The values in the following table are the mean nearest-neighbour distance and lattice parameter c of 7 crystals of space group C2/m that contain rhodium. I obtained them from SevenNet-l3i5 calculations carried out in SevenNet.

| crystal | mean nearest-neighbour distance (Å) | c (Å) |
|---|---|---|
| CoNi2Rh | 2.4911 | 4.40 |
| Co2Rh3Ru | 2.5887 | 4.57 |
| CoPd2Rh | 2.6831 | 4.71 |
| CoPt2Rh | 2.6789 | 4.76 |
| CoAu2Rh | 2.6982 | 4.78 |
| Na2LiRh3O6 | 2.1488 | 5.38 |
| Rh2Ru3 | 2.6541 | 6.39 |

The largest lattice parameter c in the table belongs to Rh2Ru3 (6.39 Å), the smallest to CoNi2Rh (4.40 Å). Between mean nearest-neighbour distance and lattice parameter c there is no evident link in these data. In the series CoNi2Rh 4.40 Å, CoPd2Rh 4.71 Å, CoPt2Rh 4.76 Å a single element is replaced by the next one down its group each time, and each replacement raises the lattice parameter c.